Survey of maximum zone-centre phonon frequency without LO shift, volume per atom and minimum optical phonon frequency across crystals of space group C2/m

Listed below are the maximum zone-centre phonon frequency without LO shift, volume per atom and minimum optical phonon frequency of 10 crystals of space group C2/m, as obtained from calculations at the PET-OMat-S+D3(BJ) level with UPET.

```
crystal	max. phonon at Γ, no LO shift (cm⁻¹)	volume per atom (Å³)	min. optical phonon at Γ (cm⁻¹)
AlGaInN3	662	10.1	108.7
Sc2Si2O7	1139	11.6	134.8
ZrPtS4	358	20.1	-83.7
Ti2Cd2P3Cl3	369	20.5	-89.7
ZrSeS	314	23.2	67.9
ZnCdCl4	240	23.2	55.3
Cd2HgCl6	222	25.5	30.1
CaCdCl4	253	26.3	51.0
CaCdBr4	220	30.6	45.2
CaCdI4	201	37.6	36.5
```

- The data suggest an inverse tendency: where the maximum zone-centre phonon frequency without LO shift is higher, the volume per atom is usually smaller.
- One departure from the trend concerns Sc2Si2O7 and AlGaInN3. With 1139 cm⁻¹ against 662 cm⁻¹, Sc2Si2O7 has the higher maximum zone-centre phonon frequency without LO shift, but its volume per atom (11.6 Å³) is larger than that of AlGaInN3 (10.1 Å³).
- Averaged over the 3 crystals that contain calcium, the volume per atom is 31.5 Å³. The remaining crystals average 19.2 Å³.
- In the sequence CaCdCl4 26.3 Å³, CaCdBr4 30.6 Å³, CaCdI4 37.6 Å³, only one element changes, descending one group of the periodic table, and each step raises the volume per atom.
- The volume per atom ranges from 10.1 Å³ for AlGaInN3 to 37.6 Å³ for CaCdI4.

Negative entries in the phonon frequency table represent imaginary frequencies. Their presence shows that the structure is not stable in the form considered.